# Ionisation energy, minimum direct gap and electron affinity of films with (11-20) faces

Below are the ionisation energy, minimum direct gap and electron affinity for 10 films with (11-20) faces, calculated with HSE06 as implemented in VASP. Before these calculations, all structures had been relaxed with PBE.

| crystal | crystal structure | film | ionisation energy (eV) | minimum direct gap (eV) | electron affinity (eV) |
|---|---|---|---|---|---|
| AlN(11-20) | wurtzite | 9.4 Å | 6.680 | 4.17 | 2.513 |
| Zn2SeS(11-20) | P3m1 | 5.9 Å | 6.723 | 3.53 | 3.193 |
| Cd3SeS2(11-20) | P3m1 | 6.4 Å | 6.418 | 2.59 | 3.826 |
| GaIn2SbP2(11-20) | P3m1 | 4.3 Å | 5.659 | 2.38 | 3.438 |
| Si3Sn(11-20) | R3m | 6.1 Å, H-capped | 5.253 | 2.12 | 3.134 |
| Pb3SeS2(11-20) | P-3m1 | 8.6 Å | 5.104 | 2.02 | 3.149 |
| Cs2PdC2(11-20) | P-3m1 | 5.8 Å | 2.025 | 1.40 | 0.788 |
| GaInAsP(11-20) | R3m | 6.2 Å | 5.493 | 1.26 | 4.444 |
| InSb(11-20) | wurtzite | 11.7 Å | 5.047 | 1.22 | 3.846 |
| K4ZnP2(11-20) | R-3m | 8.5 Å | 3.038 | 0.79 | 2.244 |

There is a general tendency for the minimum direct gap to be larger where the ionisation energy is higher, with some exceptions. The trend breaks for GaInAsP(11-20) relative to Pb3SeS2(11-20), where a higher ionisation energy (5.493 eV rather than 5.104 eV) comes with a minimum direct gap that is smaller, namely 1.26 eV rather than 2.02 eV. The 3 crystals that contain sulfur have a mean ionisation energy of 6.082 eV, against 4.742 eV for the rest.